**Survey of lattice parameter a, elastic constant C12 and minimum optical phonon frequency across crystals of space group R-3 that contain selenium**

Listed below are the lattice parameter a, elastic constant C12 and minimum optical phonon frequency of 9 crystals of space group R-3 that contain selenium, as obtained from calculations at the MACE-MPA-0 level with MACE 0.3.16. The mean atomic mass requires no calculation of the kind reported here, since it is fixed by the chemical formula.

| crystal | mean atomic mass (u) | a (Å) | C12 (GPa) | min. optical phonon at Γ (cm⁻¹) |
|---|---|---|---|---|
| Ni5CuSe6 | 69.2 | 6.451 | 99.16 | 59 |
| AlGaSe3 | 66.7 | 6.514 | 73.35 | 40 |
| ZnGeSe3 | 75.0 | 6.519 | 49.02 | 49 |
| Fe5CuSe6 | 68.0 | 6.569 | 40.45 | 33 |
| Mn5CuSe6 | 67.7 | 6.657 | 47.68 | 36 |
| MgGeSe3 | 66.8 | 6.671 | 52.17 | 58 |
| La2CoNiSe6 | 86.9 | 7.320 | 76.08 | 64 |
| CoMo6Se8 | 84.4 | 9.692 | 21.00 | −46 |
| NiMo6Se8 | 84.4 | 9.814 | 16.74 | −100 |

In the majority of cases, the crystals of higher elastic constant C12 are also those of higher minimum optical phonon frequency. Ni5CuSe6 and La2CoNiSe6 go against this tendency. Ni5CuSe6 has the higher elastic constant C12 of the two (99.16 GPa against 76.08 GPa). Yet its minimum optical phonon frequency is lower: 59 cm⁻¹ against 64 cm⁻¹. Ni5CuSe6 shows the highest elastic constant C12 in the set, 99.16 GPa, while the lowest elastic constant C12, 16.74 GPa, is found for NiMo6Se8.

In the table of phonon frequencies, negative values denote imaginary frequencies, which indicate that the structure is not stable in this form.